# Crystals that contain hafnium: band gaps

Calculations with LDA in SIESTA give the band gaps shown here. The set holds 9 crystals that contain hafnium. Before these calculations, the crystal structures had been relaxed with another method, r2SCAN+rVV10. Unlike the other values, the mean atomic mass is not computed. It is read off the formula.

| crystal | structure | band gap (eV) | mean atomic mass (u) |
|---|---|---|---|
| HfSnO3 | R-3 | 2.148 | 69 |
| Hf2TaSe4S2 | P3m1 | 0.000 | 102 |
| MgHfGe2O5 | P3m1 | 0.859 | 48 |
| HfPt2SnSe8 | P2/m | 0.225 | 110 |
| ZrHf2Se5S | P3m1 | 0.321 | 97 |
| Hf2TiS6 | P-31m | 0.441 | 66 |
| HfSi4Ge2C3 | R3m | 0.000 | 47 |
| HfSi2C3 | P3m1 | 0.000 | 45 |
| HfPtS4 | C2/m | 0.433 | 84 |

Mean atomic mass and band gap do not follow each other in any clear way in this set.